### The band gaps of crystals of space group I4_1/a

Here the calculated band gaps are shown for 9 crystals of space group I4_1/a. The values come from PBE calculations carried out in CP2K. The crystal structures used here were relaxed beforehand with r2SCAN. The mean atomic mass follows from the formula of each crystal, so it is known before any calculation is run.

| crystal | mean atomic mass (u) | band gap (eV) |
|---|---|---|
| BaWO4 | 64.2 | 4.70 |
| ZrHfO4 | 55.6 | 4.35 |
| ScTaO4 | 48.3 | 3.84 |
| ScNbO4 | 33.6 | 3.36 |
| GeSnO4 | 42.6 | 1.29 |
| CaNi2O4 | 31.6 | 0.54 |
| HfV2H4 | 40.6 | 0.00 |
| MgNi2O4 | 29.4 | 0.00 |
| TiV2H4 | 22.0 | 0.00 |

The mean atomic mass mostly follows the band gap, so that a larger band gap tends to come with a higher mean atomic mass. This does not hold for CaNi2O4 and HfV2H4. Although CaNi2O4 has the larger band gap of the two (0.54 eV against 0.00 eV), its mean atomic mass is lower, at 31.6 u against 40.6 u.